Table of density and volume per atom for crystals that contain oxygen

For 8 crystals that contain oxygen I computed the density and volume per atom using PET-OMat-S as implemented in UPET. The values are collected below. The mean atomic mass is not a result of the calculations. It follows directly from the formula.

```json
[
  {"crystal": "Y2VCrO6", "structure": "P4/mmm", "density (g/cm³)": 5.404, "mean atomic mass (u)": 37.67, "volume per atom (Å³)": 11.576},
  {"crystal": "BaSrMnCoO5", "structure": "Pmmm", "density (g/cm³)": 5.620, "mean atomic mass (u)": 46.54, "volume per atom (Å³)": 13.751},
  {"crystal": "FePO4", "structure": "P6_422", "density (g/cm³)": 2.533, "mean atomic mass (u)": 25.14, "volume per atom (Å³)": 16.478},
  {"crystal": "Cd2SiO4", "structure": "I-42d", "density (g/cm³)": 5.235, "mean atomic mass (u)": 45.27, "volume per atom (Å³)": 14.361},
  {"crystal": "La2Nb2O9", "structure": "C2/m", "density (g/cm³)": 5.090, "mean atomic mass (u)": 46.74, "volume per atom (Å³)": 15.249},
  {"crystal": "La5LuO9", "structure": "P3m1", "density (g/cm³)": 7.034, "mean atomic mass (u)": 67.57, "volume per atom (Å³)": 15.951},
  {"crystal": "YTaPb2O6", "structure": "P4/mmm", "density (g/cm³)": 8.637, "mean atomic mass (u)": 78.03, "volume per atom (Å³)": 15.002},
  {"crystal": "MgCdGe2O4", "structure": "R3m", "density (g/cm³)": 4.909, "mean atomic mass (u)": 43.25, "volume per atom (Å³)": 14.629}
]
```

Of all entries, YTaPb2O6 comes out with the highest density (8.637 g/cm³), while FePO4 has the lowest (2.533 g/cm³). On the whole, the mean atomic mass is higher where the density is higher. An exception I find is Y2VCrO6, whose density (5.404 g/cm³) is higher than that of La2Nb2O9 (5.090 g/cm³) while its mean atomic mass (37.67 u) is lower than that of La2Nb2O9 (46.74 u). Although the atoms of La2Nb2O9 are heavier than those of Y2VCrO6, La2Nb2O9 is the less dense crystal. Its volume per atom, 15.249 Å³, is large enough compared with 11.576 Å³ to outweigh the extra mass.